CP2K was used with optB88-vdW to calculate the work function and density of states near the Fermi level of 6 films with (11-20) faces that contain nitrogen. The table gives the results. The geometries were not relaxed in these runs. They had been relaxed with PBEsol before.

```
crystal          crystal structure   film  work function (eV)  DOS within 0.2 eV of the Fermi level (states/eV per atom)
TiNb3CN3(11-20)                R3m  7.7 Å                3.95                                                       0.41
TaNbCN(11-20)                  R3m  9.4 Å                4.22                                                       0.45
ZrHfN2(11-20)                P-6m2  9.4 Å                3.99                                                       0.50
RuMoN2(11-20)             P6_3/mmc  5.7 Å                4.76                                                       0.61
VMoN2(11-20)                 P-6m2  5.6 Å                4.34                                                       0.61
Nb2CN(11-20)                 P-6m2  4.5 Å                4.27                                                       0.74
```

Where the density of states near the Fermi level is higher, the work function is mostly larger too. Nb2CN(11-20) and RuMoN2(11-20) break the tendency. With 0.74 states/eV per atom, the density of states near the Fermi level of Nb2CN(11-20) is higher than the 0.61 states/eV per atom of RuMoN2(11-20). Its work function, 4.27 eV, is smaller than the 4.76 eV of RuMoN2(11-20). The density of states near the Fermi level is highest for Nb2CN(11-20) and lowest for TiNb3CN3(11-20). The values are 0.74 states/eV per atom and 0.41 states/eV per atom.